Computed distance to the site's neighbours and change in volume per atom of point defects in crystals that contain mercury

We look at 11 point defects in crystals that contain mercury in this table. The distance to the site's neighbours and change in volume per atom were calculated with SevenNet-0, using SevenNet 0.13.0.

| crystal | crystal structure | defect | mean distance to neighbours (Å) | change in volume (%) |
|---|---|---|---|---|
| HgTe | zinc blende | 6.25% I | 3.23 | 1.071 |
| Cd3Hg3SeS5 | P3m1 | 20% Bi | 2.93 | 4.763 |
| HgCdTe2 | R3m | In-doped, cell of 28 atoms | 2.88 | 0.343 |
| ZnCd3HgSe5 | Cm | Bi-doped, cell of 40 atoms | 2.80 | 1.282 |
| Mg2HgSeS2 | P3m1 | Bi-doped, cell of 24 atoms | 2.79 | 2.691 |
| ZnHgTeSe | Pmm2 | Bi-doped, cell of 32 atoms | 2.77 | 0.292 |
| Zn3HgTe4 | P3m1 | 8.33% Al | 2.69 | 0.393 |
| MgZn3Hg2Te6 | Cm | 8.33% As | 2.56 | −1.774 |
| Zn2Cd3HgS6 | Cm | In-doped, cell of 36 atoms | 2.51 | 0.111 |
| ZnHgC2O6 | R-3 | Li-doped, cell of 40 atoms | 2.31 | −2.091 |
| HgS | zinc blende | N-doped, cell of 32 atoms | 2.20 | −2.879 |

Compare the change in volume per atom with the distance to the site's neighbours. On the whole, a larger change in volume per atom comes with a larger distance to the site's neighbours. Bi-doped Mg2HgSeS2 and HgTe with 6.25% I break the pattern. Bi-doped Mg2HgSeS2 has the larger change in volume per atom, at 2.691 % against 1.071 %. Its distance to the site's neighbours, 2.79 Å, is smaller than the 3.23 Å of HgTe with 6.25% I. The largest change in volume per atom belongs to Cd3Hg3SeS5 with 20% Bi (4.763 %). The smallest change in volume per atom belongs to N-doped HgS (−2.879 %). The mean change in volume per atom is 2.257 % for the 4 crystals that contain selenium. It is −0.689 % for all the others.